For 12 crystals that contain niobium, the density and mean nearest-neighbour distance were computed at the LDA level with VASP. The values are given in the table. Unlike the other columns, the mean atomic mass was derived from the formula rather than calculated.

| crystal | structure | density (g/cm³) | mean atomic mass (u) | mean nearest-neighbour distance (Å) |
|---|---|---|---|---|
| Sr2TiNbO6 | P4/mmm | 5.64 | 41 | 2.1047 |
| Rb2KNb3O9 | P3m1 | 5.48 | 42 | 2.0779 |
| K2TaNbO6 | Fm-3m | 5.99 | 45 | 2.1426 |
| NbMoSi4 | Cmmm | 6.06 | 50 | 2.6321 |
| TaNbV2S8 | C2/m | 5.17 | 53 | 2.3241 |
| Nb2AlN | P6_3/mmc | 6.88 | 57 | 2.3370 |
| NbP | NiAs type | 6.65 | 62 | 2.5213 |
| HfNbCN | P3m1 | 11.21 | 74 | 2.2085 |
| Nb2MnGe | Ama2 | 8.86 | 78 | 2.4941 |
| NbAl3Pt2 | Pmc2_1 | 10.41 | 94 | 2.5447 |
| TaNbN | P4/nmm | 12.50 | 96 | 2.1911 |
| TaNbAgMo3 | Cmm2 | 11.64 | 112 | 2.7072 |

Among these crystals, the density was highest for TaNbN, with 12.50 g/cm³, and lowest for TaNbV2S8, with 5.17 g/cm³. Across the table, the density and the mean atomic mass mostly increased together. One deviation concerned Sr2TiNbO6 and TaNbV2S8. Although Sr2TiNbO6 had the higher density, with 5.64 g/cm³ against 5.17 g/cm³, its mean atomic mass (41 u) was lower than that of TaNbV2S8 (53 u). Density is the mean atomic mass divided by the volume per atom. For TaNbV2S8, the volume per atom of 16.912 Å³, against 12.137 Å³ for Sr2TiNbO6, was large enough to make it the less dense crystal even though its atoms were heavier. The 3 crystals that contain oxygen had a mean density of 5.70 g/cm³, compared with 8.82 g/cm³ for the others.

The densities reported here were probably slightly too high, since LDA usually yields volumes slightly smaller than measured. Whether every crystal considered here can be synthesised was not addressed by these calculations, and some of them are known only in theory.